The table below lists the density of states near the Fermi level and volume per atom of 11 crystals of space group Pmm2 that contain antimony, calculated at the PBE level with SIESTA. The column of mean atomic masses is derived from the formulas and is not a result of the calculations. Volumes calculated with PBE are usually slightly larger than measured, so the resulting densities are slightly too low. Calculations of this kind do not show whether all of these crystals can be made, and some of them exist only on paper.

\begin{tabular}{lrrr}
\hline
crystal & DOS within 0.2 eV of the Fermi level (states/eV per atom) & volume per atom (Å³) & mean atomic mass (u) \\
\hline
TiFeSb2O6 & 0.224 & 13.827 & 44.3 \\
TiAlSb2O6 & 0.243 & 12.765 & 41.4 \\
ScTiSb2O6 & 0.293 & 14.116 & 43.2 \\
AlGaSbN & 0.302 & 19.227 & 58.1 \\
Hg3SbP & 0.329 & 28.378 & 150.9 \\
In3Cu3Sb2 & 0.387 & 23.061 & 97.3 \\
In3Ag3Sb2 & 0.401 & 26.449 & 113.9 \\
In3Au3Sb2 & 0.433 & 26.294 & 147.4 \\
InBSbP & 0.465 & 22.398 & 69.6 \\
La2Au3Sb & 0.551 & 25.809 & 165.1 \\
In3Ni3Sb2 & 0.661 & 21.184 & 95.5 \\
\hline
\end{tabular}

- Of all entries, Hg3SbP shows the largest volume per atom, 28.378 Å³, and TiAlSb2O6 the smallest, 12.765 Å³.
- A higher mean atomic mass is mostly found in crystals whose volume per atom is also larger.
- This trend does not hold for every pair, however. Of In3Ag3Sb2 and La2Au3Sb, In3Ag3Sb2 has the larger volume per atom (26.449 Å³ against 25.809 Å³), yet its mean atomic mass (113.9 u) is lower than that of La2Au3Sb (165.1 u).
- For the 3 crystals that contain oxygen, the mean volume per atom amounts to 13.569 Å³, whereas the other crystals have a mean of 24.100 Å³.